For 14 films with (110) faces, the work function, surface energy and density of states near the Fermi level were calculated with PBEsol using GPAW, and the results are collected in the following table.

```
crystal        crystal structure    film  work function (eV)  surface energy (J/m²)  DOS within 0.2 eV of the Fermi level (states/eV per atom)
Ag5Au4(110)               I4/mmm  18.3 Å                 4.8                    1.1                                                      0.258
AlGaAu(110)         half-Heusler   8.5 Å                 4.7                    1.1                                                      0.446
TiN(110)               rock salt   7.4 Å                 3.1                    3.0                                                      0.499
MgNi2Sn(110)             Heusler   8.6 Å                 4.2                    1.2                                                      0.555
TiSiGe(110)                 C2/c   7.6 Å                 3.5                    2.1                                                      0.631
TaAlRu2(110)             Heusler   4.3 Å                 4.8                    2.8                                                      0.787
VPtSi(110)          half-Heusler   6.1 Å                 4.7                    2.0                                                      0.832
CrRu2Si(110)             Heusler   6.2 Å                 4.7                    2.7                                                      1.124
BeOs2Si(110)             Heusler   4.1 Å                 5.2                    3.0                                                      1.150
Co(110)                      fcc   6.1 Å                 4.6                    2.9                                                      1.174
TiNi2W(110)               P4/mmm   7.5 Å                 4.2                    2.6                                                      1.178
Ba3Sr(110)                 Fm-3m  10.3 Å                 2.5                    0.4                                                      1.342
Co3Ni2Ru(110)               Pmmm   4.1 Å                 5.2                    2.4                                                      1.514
TiNb(110)               I4_1/amd   6.8 Å                 4.7                    2.1                                                      1.580
```

Sorting the crystals by surface energy reveals no consistent pattern in their work function.